### Calculated maximum atomic spin moment, maximum shift of a host atom, gap between filled and empty levels and defect formation energy for point defects in crystals that contain chlorine

Listed are 6 point defects in crystals that contain chlorine with their maximum atomic spin moment, maximum shift of a host atom, gap between filled and empty levels and defect formation energy, as calculated with rVV10 in the unnamed plane-wave code.

```
crystal   crystal structure                                                                     defect  max. spin moment of an atom (μB)  max. shift of a host atom (Å)  gap between filled and empty levels (eV)  defect formation energy (eV)
PaCl5                  C2/c                                 Cl vacancy (site 1 of 3), cell of 35 atoms                             0.208                          0.835                                      0.00                         0.059
Ag2ReCl6                R-3                                               Ag vacancy, cell of 35 atoms                             1.632                          0.383                                      0.00                         0.484
CoCl2                  C2/m                                               Co vacancy, cell of 35 atoms                             2.507                          0.180                                      0.00                         1.300
ZrI2Cl2                P2/c                                                I vacancy, cell of 29 atoms                             0.314                          0.679                                      0.60                         2.552
MgCl2             CdI2 type  Cl interstitial, +1% biaxial strain in the (0001) plane, cell of 73 atoms                             0.484                          0.320                                      0.00                         5.489
MoCl3                  C2/m                                          Mo interstitial, cell of 33 atoms                             1.242                          0.761                                      0.13                         7.626
```

The Co vacancy in CoCl2 has the largest maximum atomic spin moment in the table, 2.507 μB. The smallest maximum atomic spin moment, 0.208 μB, belongs to the Cl vacancy in PaCl5. In most cases, the maximum shift of a host atom decreases as the maximum atomic spin moment increases. The trend does not hold for the Ag vacancy in Ag2ReCl6 and the Cl interstitial in MgCl2. With 1.632 μB against 0.484 μB, the maximum atomic spin moment of the Ag vacancy in Ag2ReCl6 is larger, while its maximum shift of a host atom, 0.383 Å against 0.320 Å, is larger.